Computed Poisson's ratio and elastic constant C13 of crystals that contain thorium

The table lists the Poisson's ratio and elastic constant C13 of 8 crystals that contain thorium, calculated with r2SCAN in VASP 6.6.1.

| crystal | structure | Poisson's ratio | C13 (GPa) |
|---|---|---|---|
| ThLaRu6B4 | P6/mmm | 0.3058 | 143 |
| ThAg2 | P6/mmm | 0.3196 | 60 |
| ThPb2 | P4/nmm | 0.3866 | 33 |
| ThOs2Ge2 | I4/mmm | 0.2985 | 124 |
| ThBrN | P4/nmm | 0.1923 | 27 |
| ThSiO4 | I4_1/amd | 0.3469 | 126 |
| ThRu3B2 | P6/mmm | 0.3039 | 145 |
| ThNCl | P4/nmm | 0.2867 | 61 |

The data give no clear connection between Poisson's ratio and elastic constant C13. The largest and smallest values of Poisson's ratio are found for ThPb2 (0.3866) and ThBrN (0.1923) respectively.